### Point defects in crystals that contain tin: gap between filled and empty levels and maximum atomic spin moment

Using LAK in VASP 6.6.1, we obtained the gap between filled and empty levels and maximum atomic spin moment of 11 point defects in crystals that contain tin. The table shows them. Structural relaxation was done separately, with PBE.

```
crystal    crystal structure                                      defect  gap between filled and empty levels (eV)  max. spin moment of an atom (μB)
Mg2GeSnO6                 R3                  In-doped, cell of 40 atoms                                      0.00                              0.16
ZnAl6SnN8                 Pm                   O-doped, cell of 32 atoms                                      0.64                              0.33
GeSnS4                     –         Ge vacancy, sheet, cell of 23 atoms                                      1.10                              0.42
Mg4GeSnO8               P3m1                  Ag-doped, cell of 28 atoms                                      0.00                              0.48
MgSn2O3               P2_1/m                  Au-doped, cell of 24 atoms                                      0.96                              0.51
Ge5SnN8                F-43m  Ge vacancy (6-fold site), cell of 27 atoms                                      0.00                              0.53
LiInSnO4              Pmc2_1                In vacancy, cell of 27 atoms                                      0.00                              0.54
SiGeSnN4                  Pm  Sn vacancy (site 1 of 2), cell of 27 atoms                                      0.70                              0.62
HfSn3O8                 C2/m                                     12.5% N                                      2.11                              0.65
Sn3N4                 P6_3/m                Sn vacancy, cell of 27 atoms                                      0.03                              0.76
Sn2SeS3                 Ima2                  Fe-doped, cell of 24 atoms                                      0.51                              2.22
```

Maximum atomic spin moment and gap between filled and empty levels vary without a clear pattern across the table.